## Results for crystals that contain hafnium: densities

Calculations with SevenNet-l3i5 in SevenNet gave the densities of the 9 crystals that contain hafnium shown below. Mean atomic mass is determined by the formula and was not calculated.

```
crystal        structure  mean atomic mass (u)  density (g/cm³)
ZrHfTiNbO8            P2                    45            5.464
HfTi3O8             C2/m                    38            5.568
Ba4HfO6             R-3c                    75            6.573
Hf3GeO8            P-43m                    61            9.393
HfCoAs      half-Heusler                   104            9.778
HfNbN2            P4/mmm                    75           10.969
HfGaCo             P-62m                   102           11.092
HfFe2        cubic Laves                    97           11.298
Hf2MnCo          Heusler                   118           12.520
```

Of all entries, Hf2MnCo has the highest density, at 12.520 g/cm³. ZrHfTiNbO8 has the lowest, at 5.464 g/cm³. Crystals with a higher mean atomic mass tend to have a higher density as well. HfCoAs and HfFe2 depart from this. HfCoAs has the higher mean atomic mass (104 u against 97 u), yet its density is lower (9.778 g/cm³ against 11.298 g/cm³). The volume per atom of HfCoAs is 17.68 Å³, that of HfFe2 is 14.22 Å³. Since density is mean atomic mass over volume per atom, the larger volume makes HfCoAs less dense than HfFe2, despite its heavier atoms.